## Crystals of three elements compared by minimum direct gap and effective hole mass

Here we have 6 crystals of three elements. For each one, the minimum direct gap and effective hole mass were calculated with PBEsol in CP2K. The atoms were not relaxed in these runs. That step had been done before, with r2SCAN+D3(BJ).

\begin{tabular}{lrrr}
\hline
crystal & structure & minimum direct gap (eV) & hole mass (mₑ) \\
\hline
NbPS4 & Cm & 0.716 & 0.636 \\
HfPt2S6 & P-31m & 1.149 & 0.685 \\
W4Se5O3 & Cm & 0.941 & 0.740 \\
W4Se5S3 & Cm & 1.337 & 0.803 \\
W4Te3Se5 & Cm & 1.037 & 1.044 \\
AlPSe4 & I222 & 1.394 & 1.281 \\
\hline
\end{tabular}

In the table, AlPSe4 has the largest effective hole mass. That value is 1.281 mₑ. At the other end sits NbPS4, with 0.636 mₑ. Now compare the minimum direct gap with the effective hole mass. Crystals whose minimum direct gap is larger mostly have a larger effective hole mass too. This is a tendency, not a strict rule. HfPt2S6 and W4Se5O3 break the pattern. The minimum direct gap of HfPt2S6 is larger: 1.149 eV against 0.941 eV. But its effective hole mass is smaller: 0.685 mₑ against 0.740 mₑ.